Calculated effective electron mass, minimum direct gap and effective hole mass of crystals that contain lanthanum

Calculations with SCAN in VASP provided the effective electron mass, minimum direct gap and effective hole mass of 9 crystals that contain lanthanum, which are presented in the following table. Structural relaxation was carried out beforehand with a different method, PBEsol. The column for mean atomic mass is derived from the chemical formulae rather than from the calculations.

```
crystal     structure  electron mass (mₑ)  minimum direct gap (eV)  hole mass (mₑ)  mean atomic mass (u)
RbLaHf2S6      P4/mmm                0.28                    1.124           0.688                  77.4
LaYTe3           P3m1                0.38                    1.279           0.251                 122.1
LaNbPb2O6       Fm-3m                0.30                    1.904           0.553                  74.2
CsLaAu4O8         I-4                1.47                    2.029           4.118                  84.8
LaYSe3           P3m1                0.56                    2.053           0.349                  92.9
LaScCdO4         I4mm                0.68                    2.117           1.157                  51.5
La2PbS4         I-42d                0.50                    2.620           0.876                  87.6
La3YSc4O12      Im-3m                0.63                    3.120           0.729                  43.9
La4Zr3O12         R-3                1.88                    4.475           1.186                  53.8
```

- Of all entries, CsLaAu4O8 has the largest effective hole mass and LaYTe3 the smallest effective hole mass, at 4.118 mₑ and 0.251 mₑ respectively.
- For most pairs of crystals in the table, the one with the larger effective electron mass also has the larger effective hole mass.
- One departure from the trend concerns LaYTe3 and RbLaHf2S6. With 0.38 mₑ against 0.28 mₑ, LaYTe3 has the larger effective electron mass, but its effective hole mass (0.251 mₑ) is smaller than that of RbLaHf2S6 (0.688 mₑ).
- Crystals that contain oxygen, 5 in number, show a mean effective hole mass of 1.549 mₑ, while the others show 0.541 mₑ.